Outward shift of the neighbours and maximum shift of a host atom of point defects in crystals that contain lanthanum

Collected here are 17 point defects in crystals that contain lanthanum together with their outward shift of the neighbours and maximum shift of a host atom, as calculated in UPET with PET-OMat-S.

\begin{tabular}{lrrrr}
\hline
crystal & crystal structure & defect & mean outward shift of neighbours (Å) & max. shift of a host atom (Å) \\
\hline
LaCu2Ge2 & I4/mmm & La vacancy, cell of 24 atoms & -0.01 & 0.02 \\
LaNi2Si & R-3m & Si vacancy, cell of 31 atoms & -0.03 & 0.03 \\
LaFe4P12 & Im-3 & Fe vacancy, cell of 33 atoms & 0.05 & 0.06 \\
La2ZnNiO6 & R-3 & Ni-on-Zn antisite, cell of 40 atoms & -0.06 & 0.07 \\
LaMgGa & P-62m & Mg-on-La antisite, cell of 27 atoms & -0.04 & 0.10 \\
LaFeSi & P4/nmm & Fe vacancy, cell of 23 atoms & -0.07 & 0.10 \\
La3InN & Pm-3m & N vacancy, cell of 39 atoms & 0.12 & 0.12 \\
LaLuCO & R3m & La vacancy, cell of 27 atoms & 0.15 & 0.17 \\
LaTlHg2 & Heusler & La-on-Hg antisite, cell of 32 atoms & 0.13 & 0.22 \\
La2Ti2O7 & Fd-3m & La vacancy, cell of 43 atoms & -0.06 & 0.23 \\
LaGdH6 & R-3m & Gd vacancy, cell of 31 atoms & 0.23 & 0.24 \\
LaAu2Si2 & I4/mmm & La-on-Au antisite, cell of 25 atoms & 0.24 & 0.24 \\
LaH2 & fluorite & La vacancy, cell of 47 atoms & 0.32 & 0.32 \\
LaSb2As3 & P-6m2 & As vacancy (next to 3 La and 3 Sb), cell of 23 atoms & -0.05 & 0.39 \\
CaLaSn & P6\_3/mmc & La vacancy, cell of 35 atoms & -0.06 & 0.50 \\
LaYTa2O8 & P2 & Ta vacancy (site 2 of 2), cell of 23 atoms & 0.41 & 0.84 \\
LaTaO4 & P2\_1/c & Ta vacancy, cell of 23 atoms & -0.17 & 1.39 \\
\hline
\end{tabular}

The largest maximum shift of a host atom belongs to the Ta vacancy in LaTaO4 (1.39 Å) and the smallest to the La vacancy in LaCu2Ge2 (0.02 Å). For these crystals, there is no evident connection between the outward shift of the neighbours and the maximum shift of a host atom. Among the crystals, 5 contain oxygen. Their maximum shift of a host atom averages 0.54 Å, while that of the others averages 0.20 Å.